Table of work function, mean nearest-neighbour distance and surface energy for films with (010) faces

The following table gathers 12 films with (010) faces, together with their work function, mean nearest-neighbour distance and surface energy as calculated at the LDA level in the unnamed plane-wave code.

| crystal | crystal structure | film | work function (eV) | mean nearest-neighbour distance (Å) | surface energy (J/m²) |
|---|---|---|---|---|---|
| CsK4(010) | C2/m | 14.7 Å | 2.4 | 4.37 | 0.112 |
| Ti2CoCu(010) | P2_1/m | 9.0 Å | 4.0 | 2.33 | 2.429 |
| NiAuSn8(010) | C222 | 17.1 Å | 4.3 | 2.67 | 0.521 |
| TiNbO4(010) | Cmmm | 10.0 Å | 4.4 | 1.91 | 0.832 |
| WSiGe(010) | Cmmm | 15.9 Å | 4.6 | 2.57 | 2.167 |
| Al2CoCu(010) | Cmmm | 9.8 Å | 4.7 | 2.38 | 2.255 |
| Ta2AsP(010) | Imm2 | 5.0 Å | 4.8 | 2.49 | 3.055 |
| AlCu(010) | C2/m | 4.0 Å | 4.8 | 2.45 | 1.532 |
| FeCo2Pt(010) | C2/m | 7.7 Å | 4.9 | 2.40 | 2.791 |
| NiPdSi2(010) | P2_1/m | 8.4 Å | 5.0 | 2.26 | 1.961 |
| FeCoNi(010) | Imm2 | 7.0 Å | 5.1 | 2.39 | 3.072 |
| Ir5Ru(010) | C2/m | 4.0 Å | 5.2 | 2.52 | 3.520 |

As a rule, though not without exceptions, the crystals whose surface energy is higher are also those whose work function is larger. Contrary to this tendency, Ti2CoCu(010) has a higher surface energy than AlCu(010) (2.429 J/m² against 1.532 J/m²), while its work function is smaller (4.0 eV against 4.8 eV). As for the work function, the two ends of the range are marked by Ir5Ru(010) with 5.2 eV and by CsK4(010) with 2.4 eV.